Calculated change in volume per atom, maximum gap near the Fermi level and distance to the site's neighbours of point defects in crystals that contain oxygen

For 19 point defects in crystals that contain oxygen, the change in volume per atom, maximum gap near the Fermi level and distance to the site's neighbours were calculated with PBE using the unnamed plane-wave code, and the values are given below.

```
crystal    crystal structure                      defect  change in volume (%)  max. gap near the Fermi level (eV)  mean distance to neighbours (Å)
Ti4SN4O                   Cm  Si-doped, cell of 30 atoms                 -9.04                               0.434                            2.235
BaSb2O6                P-31m  Ca-doped, cell of 54 atoms                 -2.15                               2.836                            2.603
MgSeO4                  Cmcm   S-doped, cell of 36 atoms                 -1.47                               3.187                            1.498
Al2GaInO6                 R3                      25% Si                 -0.17                               2.409                            1.851
ZrHfSi2O8              I-4m2  Nb-doped, cell of 48 atoms                 -0.16                               3.215                            2.188
ZnO                 wurtzite                    5.56% Mg                 -0.07                               0.872                            1.987
NaLaSeO                  R3m  As-doped, cell of 52 atoms                  0.21                               1.475                            2.948
AlGa2InO6                 Cm  Si-doped, cell of 30 atoms                  0.53                               2.041                            1.665
YScTa2O8                  P2                     6.25% F                  1.58                               3.894                            2.235
SrCeO3                  P3m1  Ba-doped, cell of 30 atoms                  1.91                               1.869                            2.761
Si2GeO6                   C2                     16.7% N                  2.37                               2.887                            1.780
MgZn3O4                 R-3m   F-doped, cell of 32 atoms                  2.37                               1.099                            2.282
HfO2                  P2_1/c                     12.5% Y                  2.41                               4.231                            2.286
RbNaH2O2                  Pm  Cs-doped, cell of 36 atoms                  2.48                               2.524                            3.274
Si3GeO8                 C2/m                     6.25% F                  3.79                               2.350                            1.954
Rh2O3                   R-3c                     8.33% P                  4.80                               0.388                            2.170
ZnSiO3                  C2/m  Cl-doped, cell of 30 atoms                  5.10                               2.462                            2.365
Li2TaNbO6                 R3  Pb-doped, cell of 40 atoms                  5.55                               2.223                            2.528
Mg2Zn3O5                 R3m                       20% F                  9.84                               0.256                            2.229
```

No clear relation between the distance to the site's neighbours and the change in volume per atom is seen in this table. For Mg2Zn3O5 with 20% F a change in volume per atom of 9.84 % was obtained, the largest in the set, and for Si-doped Ti4SN4O one of -9.04 %, the smallest. Averaged over the 4 crystals that contain zinc, the change in volume per atom is 4.31 %, while the remaining crystals average 0.84 %. A clear difference in change in volume per atom is found between YScTa2O8 with 6.25% F (1.58 %) and Mg2Zn3O5 with 20% F (9.84 %), despite a nearly identical distance to the site's neighbours of 2.235 Å and 2.229 Å.